**Maximum atomic spin moments across crystals of three elements**

Below are calculated maximum atomic spin moments for 15 crystals of three elements. Method: WC, program: SIESTA 5.4.2. All structures come from an earlier relaxation with LDA. No calculation is behind the mean atomic mass. It is read off the formula.

```json
[
  {"crystal": "Mn4Hg3Pd (Im-3m)", "max. spin moment of an atom (μB)": 3.819, "mean atomic mass (u)": 116},
  {"crystal": "Mn4Ni3Pd (Im-3m)", "max. spin moment of an atom (μB)": 3.438, "mean atomic mass (u)": 63},
  {"crystal": "Mn4Zn3Pd (Im-3m)", "max. spin moment of an atom (μB)": 3.401, "mean atomic mass (u)": 65},
  {"crystal": "MnAuSb (P4/nmm)", "max. spin moment of an atom (μB)": 3.135, "mean atomic mass (u)": 125},
  {"crystal": "Fe5Co3Pd2 (P4/mmm)", "max. spin moment of an atom (μB)": 2.841, "mean atomic mass (u)": 67},
  {"crystal": "Fe5Co3Pt2 (P4/mmm)", "max. spin moment of an atom (μB)": 2.798, "mean atomic mass (u)": 85},
  {"crystal": "Fe5Co3Ni2 (P4/mmm)", "max. spin moment of an atom (μB)": 2.728, "mean atomic mass (u)": 57},
  {"crystal": "MnPt6O8 (Fm-3m)", "max. spin moment of an atom (μB)": 2.714, "mean atomic mass (u)": 90},
  {"crystal": "Mn2Fe5Co3 (P4/mmm)", "max. spin moment of an atom (μB)": 2.682, "mean atomic mass (u)": 57},
  {"crystal": "MnNi6O8 (Fm-3m)", "max. spin moment of an atom (μB)": 2.526, "mean atomic mass (u)": 36},
  {"crystal": "HfGa6Fe6 (Immm)", "max. spin moment of an atom (μB)": 1.818, "mean atomic mass (u)": 72},
  {"crystal": "Co4Ni3Cu (Pmmm)", "max. spin moment of an atom (μB)": 1.615, "mean atomic mass (u)": 59},
  {"crystal": "Hf3VO8 (Pmm2)", "max. spin moment of an atom (μB)": 1.029, "mean atomic mass (u)": 60},
  {"crystal": "ZnNi2O4 (spinel)", "max. spin moment of an atom (μB)": 0.767, "mean atomic mass (u)": 35},
  {"crystal": "CdNi2O4 (spinel)", "max. spin moment of an atom (μB)": 0.741, "mean atomic mass (u)": 42}
]
```

The maximum atomic spin moment runs from 0.741 μB for CdNi2O4 up to 3.819 μB for Mn4Hg3Pd. On the whole, maximum atomic spin moment goes up with mean atomic mass: where the mean atomic mass is higher, the maximum atomic spin moment tends to be larger too.

Compare MnPt6O8 and Mn4Ni3Pd: MnPt6O8 has a mean atomic mass of 90 u and Mn4Ni3Pd one of 63 u, so MnPt6O8 has the higher mean atomic mass. Its maximum atomic spin moment is smaller, though: 2.714 μB for MnPt6O8, 3.438 μB for Mn4Ni3Pd. The same thing happens with HfGa6Fe6 and Fe5Co3Ni2. With 72 u, HfGa6Fe6 has the higher mean atomic mass (against 57 u for Fe5Co3Ni2), but its maximum atomic spin moment is smaller: 1.818 μB against 2.728 μB.